## Density of states near the Fermi level, lattice parameter b and formation energy of crystals of space group C222 that contain tin

For 11 crystals of space group C222 that contain tin we have calculated the density of states near the Fermi level, lattice parameter b and formation energy with r2SCAN, using the unnamed code, and the results are collected in the following table.

```
crystal   DOS within 0.2 eV of the Fermi level (states/eV per atom)  b (Å)  formation energy (eV/atom)
AuSn2Bi2                                                      0.512  12.61                      0.0970
AuSn2Sb2                                                      0.432  12.40                      0.1182
AgAuSn8                                                       0.428  12.15                      0.0888
ZnPtSn8                                                       0.403  12.03                     -0.0134
CuAuSn8                                                       0.404  12.00                      0.0765
ZnNiSn8                                                       0.416  11.92                      0.0879
In2AuSn2                                                      0.354  11.84                     -0.0811
AuPtSn8                                                       0.363  11.76                     -0.0944
AuPdSn8                                                       0.368  11.68                     -0.0639
NiAuSn8                                                       0.367  11.55                      0.0088
CoAuSn8                                                       0.357  11.42                      0.0474
```

Of all the crystals in the table, AuSn2Bi2 has the largest lattice parameter b, 12.61 Å, and CoAuSn8 the smallest, 11.42 Å. A larger lattice parameter b mostly goes together with a higher density of states near the Fermi level in this table, although some crystals depart from this. Exceptions exist, and In2AuSn2 and NiAuSn8 provide one. Although In2AuSn2 has the larger lattice parameter b of the two, 11.84 Å against 11.55 Å, its density of states near the Fermi level of 0.354 states/eV per atom is lower than that of NiAuSn8, 0.367 states/eV per atom.